A table of density of states near the Fermi level and Fermi velocity for crystals that contain zirconium

Using VASP 6.6.1 at the r2SCAN+rVV10 level, the density of states near the Fermi level and Fermi velocity were worked out for 9 crystals that contain zirconium, as the table shows. The structures used here had first been relaxed with PBE. The mean atomic mass in the table was not a result of the calculations. It followed directly from the chemical formula.

```
crystal   structure  DOS within 0.2 eV of the Fermi level (states/eV per atom)  mean atomic mass (u)  mean Fermi velocity (×10⁵ m/s)
Zr2HfIn     Heusler                                                        1.5                118.94                             2.2
Zr2HfGa     Heusler                                                        1.3                107.67                             2.5
ZrTaSiC         R3m                                                        0.6                 78.07                             4.3
SrZrGaSb       Amm2                                                        0.6                 92.58                             3.6
ZrTaSi2        Pmm2                                                        0.5                 82.09                             6.1
ZrTiSi2        Pmm2                                                        0.5                 48.82                             4.6
ZrHfSi2        Pmmm                                                        0.4                 81.47                             4.5
ZrNbN2        P-6m2                                                        0.4                 53.04                             4.2
ZrTaCN         P3m1                                                        0.2                 74.55                             5.4
```

Where the Fermi velocity was higher, the density of states near the Fermi level was usually lower. Not every pair followed this tendency. ZrTaSi2 had the higher Fermi velocity (6.1 ×10⁵ m/s against 4.5 ×10⁵ m/s for ZrHfSi2), yet its density of states near the Fermi level was higher: 0.5 states/eV per atom against 0.4 states/eV per atom. ZrTiSi2 and ZrNbN2 likewise went against the trend. With 4.6 ×10⁵ m/s, ZrTiSi2 had a higher Fermi velocity than ZrNbN2 with 4.2 ×10⁵ m/s, while the density of states near the Fermi level of ZrTiSi2, 0.5 states/eV per atom, was higher than that of ZrNbN2, 0.4 states/eV per atom.